## Crystals of space group P2_1 that contain silicon and their calculated lattice parameter b, maximum zone-centre phonon frequency without LO shift and minimum optical phonon frequency

Calculations with PBE in the unnamed plane-wave code supply the lattice parameter b, maximum zone-centre phonon frequency without LO shift and minimum optical phonon frequency of 6 crystals of space group P2_1 that contain silicon, and these values make up the table below.

```
crystal,b (Å),"max. phonon at Γ, no LO shift (cm⁻¹)",min. optical phonon at Γ (cm⁻¹)
HfSiN2O,5.13,932.06,109.6
ZrSiN2O,5.12,928.58,119.8
NiRuSi2,4.64,422.83,132.1
Ru2SiGe,4.82,412.75,131.2
CoIrSi2,4.63,402.63,104.0
CoIrSiGe,4.65,377.29,58.0
```

A general tendency may be observed here: the larger the lattice parameter b, the higher, as a rule, the maximum zone-centre phonon frequency without LO shift. One exception is Ru2SiGe. Its lattice parameter b of 4.82 Å exceeds the 4.64 Å of NiRuSi2, while its maximum zone-centre phonon frequency without LO shift, at 412.75 cm⁻¹, is lower than that of NiRuSi2, at 422.83 cm⁻¹. The lattice parameter b is largest for HfSiN2O, which reaches 5.13 Å, and smallest for CoIrSi2, which has 4.63 Å.

It should be borne in mind that calculations of this kind do not show whether all of these crystals can be made. Some of them exist only on paper.